## Calculated lattice parameter c, Fermi velocity and mean nearest-neighbour distance of crystals of the NiAs type

Calculations with r2SCAN in the unnamed code provided the lattice parameter c, Fermi velocity and mean nearest-neighbour distance of 9 crystals of the NiAs type, which are summarized in the table below.

| crystal | c (Å) | mean Fermi velocity (×10⁵ m/s) | mean nearest-neighbour distance (Å) |
|---|---|---|---|
| AuPb | 5.66 | 12.22 | 2.9096 |
| MoP | 6.40 | 6.05 | 2.4566 |
| RhBi | 5.69 | 6.91 | 2.7768 |
| AlSb | 6.31 | 8.49 | 2.8614 |
| PdPb | 5.57 | 8.25 | 2.8090 |
| WP | 6.42 | 7.23 | 2.4575 |
| TiSe | 6.74 | 2.48 | 2.5997 |
| IrPb | 5.66 | 6.84 | 2.7780 |
| CrP | 5.94 | 3.75 | 2.3144 |

There is a general tendency for the mean nearest-neighbour distance to be larger in crystals whose Fermi velocity is higher. Against this trend, MoP has a higher Fermi velocity than TiSe (6.05 ×10⁵ m/s versus 2.48 ×10⁵ m/s), and still the mean nearest-neighbour distance of MoP is smaller: 2.4566 Å against 2.5997 Å.